Here are 11 crystals of space group R-3m that contain sulfur together with their density and mean nearest-neighbour distance. These values are calculated, not measured: the method is optB88-vdW, and the program is VASP 6.6.1. Unlike the other columns, the mean atomic mass was not calculated with the method above but worked out from the formula.

```
crystal   density (g/cm³)  mean atomic mass (u)  mean nearest-neighbour distance (Å)
AlSiS                2.22                    29                               2.3440
BS                   2.58                    21                               1.8283
Ge2SeS               4.89                    64                               2.7732
NaLuS2               5.04                    66                               2.7421
Sn2SeS               5.49                    87                               2.9561
Cd2SeS               6.31                    84                               2.7887
Bi2S3                6.43                   103                               2.8050
Pb2SeS               7.74                   131                               3.0242
Pb2TeS               7.74                   144                               3.0842
Ni3Pb2S2             8.53                    94                               2.3702
Rh3Pb2S2             9.64                   112                               2.4948
```

The largest mean nearest-neighbour distance in the table belongs to Pb2TeS (3.0842 Å). The smallest belongs to BS (1.8283 Å). There is a clear tendency here: where the mean nearest-neighbour distance is larger, the mean atomic mass is usually higher too. An exception appears with Ge2SeS and Ni3Pb2S2. Although Ge2SeS has the larger mean nearest-neighbour distance (2.7732 Å against 2.3702 Å), its mean atomic mass of 64 u is lower than the 94 u of Ni3Pb2S2. Sn2SeS and Rh3Pb2S2 also go against the tendency. The mean nearest-neighbour distance of Sn2SeS is larger (2.9561 Å versus 2.4948 Å), and still the mean atomic mass of Sn2SeS, at 87 u, is lower than that of Rh3Pb2S2, at 112 u. Now follow one element down its group in the periodic table: Ge2SeS 2.7732 Å, Sn2SeS 2.9561 Å, Pb2SeS 3.0242 Å. The mean nearest-neighbour distance rises at each step.